**Films with (11-20) faces: electron affinity, band gap and ionisation energy**

For 9 films with (11-20) faces, the electron affinity, band gap and ionisation energy were calculated with PBEsol, using VASP 6.6.1, and are given below. Structural relaxation had been done beforehand with LDA.

| crystal | crystal structure | film | electron affinity (eV) | band gap (eV) | ionisation energy (eV) |
|---|---|---|---|---|---|
| AlB3As2P2(11-20) | R3m | 8.5 Å | 4.80 | 0.32 | 5.118 |
| Al2SbAs(11-20) | R3m | 18.7 Å | 4.40 | 0.46 | 4.866 |
| GaInN2(11-20) | P3m1 | 10.0 Å | 4.57 | 0.78 | 5.343 |
| Ba2PCl(11-20) | R-3m | 9.1 Å | 1.91 | 1.08 | 2.988 |
| Si3Ge(11-20) | P3m1 | 9.6 Å, H-capped | 3.43 | 1.20 | 4.626 |
| Hg2TeSe(11-20) | P3m1 | 4.4 Å | 3.68 | 1.54 | 5.214 |
| Cd2TeSe(11-20) | P3m1 | 8.8 Å | 3.94 | 1.60 | 5.544 |
| Zn3Cd2Se2S3(11-20) | R3m | 5.9 Å | 3.76 | 2.19 | 5.949 |
| MgSiO3(11-20) | R-3 | 9.4 Å | 2.92 | 3.80 | 6.718 |

In most cases, a larger band gap went with a higher ionisation energy. The tendency did not hold for Ba2PCl(11-20) and AlB3As2P2(11-20). Ba2PCl(11-20) had a band gap of 1.08 eV and an ionisation energy of 2.988 eV, while AlB3As2P2(11-20) had 0.32 eV and 5.118 eV, so the larger band gap came with the lower ionisation energy.